Table of mean nearest-neighbour distance, minimum direct gap and surface energy for films that contain hafnium

I calculated the mean nearest-neighbour distance, minimum direct gap and surface energy of 11 films that contain hafnium with r2SCAN, using the unnamed code, and put the results in the table below.

| crystal | crystal structure | film | mean nearest-neighbour distance (Å) | minimum direct gap (eV) | surface energy (J/m²) |
|---|---|---|---|---|---|
| Hf2CN4(11-20) | P-3m1 | 8.8 Å | 1.6987 | 2.42 | 1.51 |
| HfSiC2(11-20) | R3m | 9.8 Å | 1.9276 | 1.18 | 1.52 |
| Y2Hf2O7(010) | C2/m | 4.7 Å | 1.9979 | 3.76 | 1.43 |
| ZrHf3O8(100) | Cmmm | 10.3 Å | 2.0181 | 3.15 | 1.33 |
| HfSnO4(100) | Cmmm | 13.6 Å | 2.0217 | 2.18 | 1.17 |
| MgHfIn2O6(11-20) | P-3m1 | 7.0 Å | 2.0320 | 2.34 | 0.91 |
| ZrHfO4(100) | P2_1 | 15.3 Å | 2.0520 | 4.02 | 1.81 |
| KLaHf2O6(100) | I-42m | 8.5 Å | 2.1205 | 4.18 | 1.30 |
| K4HfCS6(010) | Imm2 | 5.7 Å | 2.3806 | 2.24 | 0.28 |
| HfSe2(001) | P2_1/c | 13.2 Å | 2.5927 | 1.36 | 0.66 |
| Ba2HfSe4(100) | I4/mmm | 10.2 Å | 2.7709 | 1.73 | 0.40 |

The mean nearest-neighbour distance and the surface energy run against each other fairly well: a larger mean nearest-neighbour distance mostly means a lower surface energy, with some exceptions. I'd point to ZrHfO4(100) and Y2Hf2O7(010) as one exception. The mean nearest-neighbour distance is 2.0520 Å for ZrHfO4(100) and 1.9979 Å for Y2Hf2O7(010), while the surface energy is 1.81 J/m² for ZrHfO4(100) and 1.43 J/m² for Y2Hf2O7(010), so the surface energy of ZrHfO4(100) is higher despite its larger mean nearest-neighbour distance. HfSnO4(100) and ZrHfO4(100) have nearly the same mean nearest-neighbour distance (2.0217 Å and 2.0520 Å), but their surface energy differs clearly: 1.17 J/m² against 1.81 J/m².